For 7 crystals of two elements, the volume per atom and density were calculated with PBE+D2 in VASP, and the table gathers the results. The mean atomic mass column is read off the formula, not computed in the runs.

```
crystal           volume per atom (Å³)  density (g/cm³)  mean atomic mass (u)
GaAs (Amm2)                       30.1             3.99                 72.32
HoSe (rock salt)                  21.0             9.64                121.95
LuSe (rock salt)                  19.6            10.75                126.97
TmS (rock salt)                   18.8             8.89                100.50
MoS2 (R-3m)                       18.1             4.90                 53.36
MgS (rock salt)                   17.4             2.69                 28.18
CoO (WC type)                      9.2             6.76                 37.47
```

Across the table, densities run from 2.69 g/cm³ for MgS to 10.75 g/cm³ for LuSe. As a rule, though not without exceptions, the mean atomic mass is higher where the density is higher.

One pair that goes against it is CoO and GaAs. Although CoO has the higher density, 6.76 g/cm³ compared with 3.99 g/cm³, its mean atomic mass of 37.47 u is lower than the 72.32 u of GaAs. Each atom of GaAs occupies 30.1 Å³, each atom of CoO only 9.2 Å³. Since density equals mean atomic mass divided by volume per atom, this difference in volume is enough to make GaAs the less dense crystal despite its heavier atoms.